Mean nearest-neighbour distance and band gap for a set of crystals that contain magnesium

Calculations with PBEsol in ABINIT were performed for 16 crystals that contain magnesium, and the resulting mean nearest-neighbour distance and band gap are collected in the table below. It should be noted that the mean atomic mass is taken from the formula rather than from the calculations.

```
crystal	structure	mean atomic mass (u)	mean nearest-neighbour distance (Å)	band gap (eV)
MgTaVO6	Amm2	39.1	1.79	1.9
MgSiO3	R-3	20.1	1.82	6.1
MgZnO2	Cmmm	30.4	1.95	2.0
MgZnO2	R3m	30.4	1.97	1.6
MgZnO2	R-3m	30.4	2.11	2.6
MgBe2P2	P-3m1	20.9	2.29	0.6
Cs2MgH2F2	I4/mmm	47.2	2.29	3.6
Mg2ZnCdS4	Cm	44.3	2.39	2.1
Mg3PH3	Pm-3m	15.3	2.40	2.2
Mg2SeS	P-4m2	39.9	2.49	2.7
Mg2ZnCdSe4	P3m1	67.8	2.53	1.2
MgSe	R3m	51.6	2.57	2.5
MgCdTe2	I-42d	98.0	2.79	1.5
MgInAg2	Heusler	88.7	2.88	0.0
BaMg2BiAs	C2/m	94.0	2.89	0.6
Mg2Sb	antifluorite	56.8	2.97	0.0
```

As a rule, the crystals with the higher mean atomic mass are also those with the larger mean nearest-neighbour distance. An exception is found in MgTaVO6 and Mg3PH3: MgTaVO6 has the higher mean atomic mass of the two (39.1 u against 15.3 u), yet its mean nearest-neighbour distance is smaller than that of Mg3PH3 (1.79 Å against 2.40 Å). In this set, the mean nearest-neighbour distance is largest for Mg2Sb and smallest for MgTaVO6, with values of 2.97 Å and 1.79 Å.

The band gaps given here were calculated with PBEsol and are therefore usually smaller than measured ones.